The table lists the mean nearest-neighbour distance, minimum direct gap and surface energy of 11 films with (001) faces that contain oxygen. All values were calculated with PBEsol in the unnamed plane-wave code.

| crystal | crystal structure | film | mean nearest-neighbour distance (Å) | minimum direct gap (eV) | surface energy (J/m²) |
|---|---|---|---|---|---|
| LiAlO2(001) | P4_12_12 | 14.1 Å | 1.78 | 3.901 | 1.7 |
| SiO2(001) | P4_12_12 | 15.8 Å | 1.60 | 3.827 | 2.0 |
| MgO(001) | rock salt | 12.6 Å | 2.10 | 3.709 | 1.0 |
| ZrHfO4(001) | P-42_1m | 12.9 Å | 2.00 | 3.654 | 1.8 |
| HfO2(001) | Pbca | 10.1 Å | 2.03 | 3.652 | 1.7 |
| TaGaO4(001) | P2/c | 7.4 Å | 1.90 | 2.964 | 1.5 |
| LiNbO3(001) | C2/c | 14.7 Å | 1.89 | 2.767 | 2.3 |
| ZrTiO4(001) | P2/c | 10.2 Å | 1.93 | 2.325 | 1.1 |
| YGaO3(001) | C2/m | 18.1 Å | 1.93 | 1.670 | 1.6 |
| ZnGeO3(001) | Pnma | 10.0 Å | 1.90 | 1.518 | 1.3 |
| SnO2(001) | rutile | 4.8 Å | 1.97 | 0.809 | 2.1 |

In this table, the minimum direct gap does not follow the mean nearest-neighbour distance in any clear way. LiNbO3(001) and ZnGeO3(001) have nearly the same mean nearest-neighbour distance, 1.89 Å and 1.90 Å. Their minimum direct gaps differ clearly, 2.767 eV against 1.518 eV. The minimum direct gap ranges from 0.809 eV for SnO2(001) to 3.901 eV for LiAlO2(001).